# Table of elastic constant C13, formation energy and bulk modulus: crystals of three elements

The table lists the elastic constant C13, formation energy and bulk modulus of 11 crystals of three elements, calculated with MACE-MPA-0 in MACE 0.3.16.

<table>
<tr><th>crystal</th><th>structure</th><th>C13 (GPa)</th><th>formation energy (eV/atom)</th><th>bulk modulus (GPa)</th></tr>
<tr><td>LiNbO3</td><td>R-3</td><td>20.7</td><td>−2.6262</td><td>74.92</td></tr>
<tr><td>LuCuO2</td><td>R-3m</td><td>92.8</td><td>−2.5955</td><td>129.81</td></tr>
<tr><td>Mg4Zn3O7</td><td>R-3m</td><td>87.2</td><td>−2.2346</td><td>159.69</td></tr>
<tr><td>MgCuO2</td><td>P3m1</td><td>95.0</td><td>−1.6644</td><td>124.07</td></tr>
<tr><td>ThPbBr6</td><td>P-31c</td><td>10.2</td><td>−1.6174</td><td>12.85</td></tr>
<tr><td>Nb6As5P</td><td>P-62m</td><td>122.4</td><td>−0.7265</td><td>164.28</td></tr>
<tr><td>Ni4SiGe3</td><td>R3</td><td>108.6</td><td>−0.2459</td><td>140.29</td></tr>
<tr><td>YNbSi4</td><td>I4/mmm</td><td>68.4</td><td>−0.1043</td><td>89.98</td></tr>
<tr><td>Ni2PdPt</td><td>R3m</td><td>132.9</td><td>0.0255</td><td>201.94</td></tr>
<tr><td>Ge3SnPb2</td><td>I-4m2</td><td>27.9</td><td>0.1799</td><td>33.81</td></tr>
<tr><td>LiAu2N</td><td>P4/mmm</td><td>24.4</td><td>0.2087</td><td>62.68</td></tr>
</table>

The bulk modulus and the elastic constant C13 mostly rise together across the table. LiNbO3 and Ge3SnPb2 run against this tendency: LiNbO3 has the higher bulk modulus (74.92 GPa against 33.81 GPa), yet its elastic constant C13 is lower, 20.7 GPa against 27.9 GPa.